This page collects calculated volume per atom and density for 9 crystals of three elements. The calculations used LDA in CP2K 2026.2. Mean atomic masses were not calculated. They were taken from the formulas.

```
crystal,structure,mean atomic mass (u),volume per atom (Å³),density (g/cm³)
KSnBi,P6_3mc,122.3,35.8,5.678
Cd6SeS5,P3m1,76.1,24.9,5.075
VTeSe,P-6m2,85.8,21.3,6.685
AgGaS2,P-4m2,60.4,20.4,4.913
Al2PN,R3m,24.7,14.6,2.815
Ga3InN4,P3m1,47.5,12.2,6.470
Zr2CN,Pnnm,52.1,12.0,7.207
Sc3AlN4,Pmmm,27.2,10.3,4.409
ScAl3N4,Pm-3m,22.7,8.9,4.228
```

The mean atomic mass tends to follow the volume per atom. Higher values of one mostly come with higher values of the other. An example against the trend: Al2PN has a volume per atom of 14.6 Å³, Zr2CN one of 12.0 Å³. The mean atomic mass of Al2PN is 24.7 u, which is lower than 52.1 u for Zr2CN.